### Point defects in crystals that contain sodium: distance to the site's neighbours, maximum gap near the Fermi level and maximum atomic spin moment

The table lists the distance to the site's neighbours, maximum gap near the Fermi level and maximum atomic spin moment of 16 point defects in crystals that contain sodium. We calculate all values with r2SCAN in VASP.

```
crystal    crystal structure                      defect  mean distance to neighbours (Å)  max. gap near the Fermi level (eV)  max. spin moment of an atom (μB)
Na2MoO4               spinel  Mn-doped, cell of 28 atoms                           2.1766                                1.60                              4.42
Rb2NaFeF6              Fm-3m   K-doped, cell of 40 atoms                           2.9461                                2.72                              4.26
NaCrSe2                 R-3m  Cd-doped, cell of 28 atoms                           2.9039                                0.69                              3.28
NaCoF4                  Cmmm                       25% O                           1.6122                                1.07                              2.05
KNaMg2F6              P4/mmm                     8.33% O                           1.9892                                5.48                              0.73
NaIO2F2                 Cmcm  Hg-doped, cell of 24 atoms                           2.5671                                2.43                              0.46
K2NaAlF6               Fm-3m  Zn-doped, cell of 40 atoms                           2.2710                                5.58                              0.44
KNa3I4                 Pm-3m  Te-doped, cell of 32 atoms                           3.3452                                3.46                              0.42
Na3BiO4                 P2/c  Ge-doped, cell of 32 atoms                           1.9353                                2.12                              0.41
NaAgCl2                 P3m1                    11.1% Cd                           2.9384                                1.57                              0.34
NaLuS2                  R-3m  As-doped, cell of 28 atoms                           2.8767                                1.59                              0.33
NaSi2N3               Cmc2_1                    16.7% Cd                           2.5971                                2.72                              0.32
NaMgBO3                 C2/c                      25% Ge                           1.7504                                2.83                              0.26
Na3AsSe3                 R3c  Si-doped, cell of 28 atoms                           2.2798                                1.14                              0.21
Na2TaO3                 C2/m  Pb-doped, cell of 36 atoms                           2.4808                                1.28                              0.14
NaBiF4                  R-3m  Zn-doped, cell of 24 atoms                           2.2951                                5.23                              0.07
```

For this set of crystals, knowing the maximum gap near the Fermi level tells us little about the maximum atomic spin moment. Mn-doped Na2MoO4 and NaAgCl2 with 11.1% Cd have nearly the same maximum gap near the Fermi level (1.60 eV and 1.57 eV), but their maximum atomic spin moments differ clearly (4.42 μB and 0.34 μB). Of all the crystals here, Mn-doped Na2MoO4 shows the largest maximum atomic spin moment, at 4.42 μB, while Zn-doped NaBiF4 shows the smallest maximum atomic spin moment, at 0.07 μB.